# Computed values of Fermi velocity and density of states near the Fermi level for crystals that contain aluminium

The table below lists the Fermi velocity and density of states near the Fermi level of 13 crystals that contain aluminium, as calculated with LAK in VASP 6.6.1. The crystal structures had been relaxed with r2SCAN before these calculations were made. It should be kept in mind that the mean atomic mass depends only on the formula and is not a computed result.

| crystal | structure | mean Fermi velocity (×10⁵ m/s) | mean atomic mass (u) | DOS within 0.2 eV of the Fermi level (states/eV per atom) |
|---|---|---|---|---|
| AlAg | Cmmm | 11.2 | 67.43 | 0.232 |
| Al3Pt | R-3m | 7.9 | 69.01 | 0.249 |
| Al3Ir | R-3m | 6.9 | 68.29 | 0.361 |
| TiAlAg2 | P4/mmm | 6.2 | 72.65 | 0.479 |
| NbAl | Cmme | 5.1 | 59.94 | 0.474 |
| AlW | Cmme | 4.8 | 105.41 | 0.544 |
| AlWCN | P3m1 | 4.2 | 59.21 | 0.228 |
| AlMo3 | Immm | 4.0 | 78.71 | 0.686 |
| TiAlRu2 | P4/mmm | 4.0 | 69.25 | 0.577 |
| AlCoCu | half-Heusler | 3.8 | 49.82 | 0.902 |
| AlMo2 | I4/mmm | 3.7 | 72.96 | 0.752 |
| Nb3Al | Immm | 3.6 | 76.43 | 0.869 |
| TiAl | P4/nmm | 3.0 | 37.42 | 0.924 |

- Of the crystals listed, AlAg has the highest Fermi velocity (11.2 ×10⁵ m/s), while TiAl has the lowest Fermi velocity (3.0 ×10⁵ m/s).
- On the whole, a higher Fermi velocity is accompanied by a lower density of states near the Fermi level, though some exceptions occur.
- If Al3Ir is compared with AlWCN, the tendency is seen to be reversed. The Fermi velocity of Al3Ir (6.9 ×10⁵ m/s) is higher than that of AlWCN (4.2 ×10⁵ m/s), whereas its density of states near the Fermi level (0.361 states/eV per atom) is higher than that of AlWCN (0.228 states/eV per atom).